Below are the mean nearest-neighbour distance and ionisation energy of 14 films with (11-20) faces that contain arsenic. All values were calculated with PBEsol in VASP.

| crystal | crystal structure | film | mean nearest-neighbour distance (Å) | ionisation energy (eV) |
|---|---|---|---|---|
| Al5As2P3(11-20) | R3m | 3.9 Å | 2.33 | 5.871 |
| ZnAlAsSe(11-20) | R3m | 4.0 Å | 2.39 | 5.758 |
| Al2B3As5(11-20) | R3m | 3.6 Å | 2.07 | 5.514 |
| CdGeAsP(11-20) | R3m | 4.1 Å | 2.33 | 5.509 |
| AlAs(11-20) | wurtzite | 10.0 Å | 2.44 | 5.473 |
| Al2GaAs2P(11-20) | P3m1 | 7.9 Å | 2.39 | 5.354 |
| Al2Ga3Sb2As3(11-20) | R3m | 4.1 Å | 2.45 | 5.220 |
| AlGa4As3P2(11-20) | R3m | 7.9 Å | 2.38 | 5.189 |
| Al4GaSb2As3(11-20) | R3m | 6.2 Å | 2.51 | 5.095 |
| Ga2SbAs(11-20) | R3m | 4.2 Å | 2.46 | 5.031 |
| GaIn2SbAs2(11-20) | P3m1 | 8.6 Å | 2.58 | 4.822 |
| Zn2Si2BiSb2As(11-20) | – | 8 Å, Bi at the surface | 2.47 | 4.426 |
| KSn2AsBr2(11-20) | P-6m2 | 6.3 Å | 2.93 | 4.398 |
| BaSrHgAs2(11-20) | P3m1 | 4.6 Å | 2.79 | 3.964 |

- As a tendency, crystals with a higher ionisation energy showed a smaller mean nearest-neighbour distance.
- AlAs(11-20) and AlGa4As3P2(11-20) went against this. AlAs(11-20) had the higher ionisation energy, 5.473 eV against 5.189 eV, but its mean nearest-neighbour distance, 2.44 Å, was larger than the 2.38 Å of AlGa4As3P2(11-20).
- The tendency also failed for ZnAlAsSe(11-20) and CdGeAsP(11-20). Here ZnAlAsSe(11-20) was the crystal with the higher ionisation energy, 5.758 eV compared with 5.509 eV, and still its mean nearest-neighbour distance was larger than that of CdGeAsP(11-20): 2.39 Å against 2.33 Å.
- The mean nearest-neighbour distance ranged from 2.07 Å for Al2B3As5(11-20) to 2.93 Å for KSn2AsBr2(11-20).